### Distance to the site's neighbours and change in volume per atom of gallium-doped crystals from calculation

For 19 gallium-doped crystals, the table reports distance to the site's neighbours and change in volume per atom. All entries come from MACE-MPA-0 calculations run in MACE.

```
crystal,crystal structure,defect,mean distance to neighbours (Å),change in volume (%)
BeO,P4_2/mnm,"Ga-doped, cell of 32 atoms",1.836,2.903
SiO2,P1,"Ga-doped, cell of 24 atoms",1.837,3.039
HfTiGe2O8,I-4m2,"Ga-doped, cell of 24 atoms",1.857,0.922
Si2GeN4,I-42d,"Ga-doped, cell of 28 atoms",1.916,1.511
SiGe3O8,Pmmm,"Ga-doped, cell of 36 atoms",1.939,0.139
In2CdO4,spinel,"Ga-doped, cell of 28 atoms",1.969,-2.182
SiN2,Pa-3,"Ga-doped, cell of 24 atoms",1.988,1.557
SrTiO3,cubic perovskite,"Ga-doped, cell of 35 atoms",1.994,0.110
Al2SiO5,P-1,"Ga-doped, cell of 32 atoms",2.002,1.175
SiC,wurtzite,"Ga-doped, cell of 36 atoms",2.023,1.013
ZnS,wurtzite,"Ga-doped, cell of 36 atoms",2.327,-0.354
Cu2ZnSnS4,I-42m,"Ga-doped, cell of 32 atoms",2.345,0.273
CdHgS2,Cm,"Ga-doped, cell of 36 atoms",2.351,-0.999
CdCu2SiS4,Pmn2_1,"Ga-doped, cell of 32 atoms",2.405,-1.697
SiGe3,Cm,"Ga-doped, cell of 24 atoms",2.422,0.173
In2CdSnAs4,I-42m,"Ga-doped, cell of 32 atoms",2.513,-1.226
MnNiSb,half-Heusler,"Ga-doped, cell of 24 atoms",2.518,-1.566
CuAgHgI4,P222,"Ga-doped, cell of 28 atoms",2.687,-0.503
CaHg,CsCl type,"Ga-doped, cell of 32 atoms",3.258,-0.566
```

Values of distance to the site's neighbours range from 1.836 Å for Ga-doped BeO up to 3.258 Å for Ga-doped CaHg. Sorting by distance to the site's neighbours shows a tendency: the larger the distance to the site's neighbours, the smaller the change in volume per atom, with some departures. Ga-doped SiGe3 and Ga-doped In2CdO4 run against this tendency: Ga-doped SiGe3 has the larger distance to the site's neighbours of the two (2.422 Å against 1.969 Å), yet its change in volume per atom is larger (0.173 % against -2.182 %). Similar distance to the site's neighbours need not mean similar change in volume per atom: Ga-doped SiO2 (1.837 Å, 3.039 %) and Ga-doped HfTiGe2O8 (1.857 Å, 0.922 %) show this. Averaged over the 3 crystals that contain mercury, the distance to the site's neighbours is 2.765 Å. For the rest, it is 2.118 Å.